Here you will find 8 crystals of space group I-4m2 with their band gap, volume per atom and formation energy, each value calculated using PW91 as implemented in GPAW 26.7.0.

```
crystal     band gap (eV)  volume per atom (Å³)  formation energy (eV/atom)
SiPb                0.000                24.640                        0.55
Si2Ge3C             0.000                18.584                        0.39
In3SbAs2            0.000                31.450                       −0.20
Al2InSb2As          0.307                29.431                       −0.24
Ga3SbAs2            0.000                25.819                       −0.27
Al2GaSb2As          0.364                27.621                       −0.28
Al3As2N             0.211                18.167                       −0.52
Al3As2P             1.500                22.578                       −0.57
```

By and large, the formation energy and the band gap move in opposite directions here: where the formation energy is higher, the band gap is usually smaller. The trend does not hold for Al2InSb2As compared with Ga3SbAs2. Although Al2InSb2As has the higher formation energy, −0.24 eV/atom against −0.27 eV/atom, its band gap of 0.307 eV is larger than the 0.000 eV of Ga3SbAs2. Averaged over the 4 crystals that contain aluminium, the band gap is 0.596 eV, compared with 0.000 eV for the rest.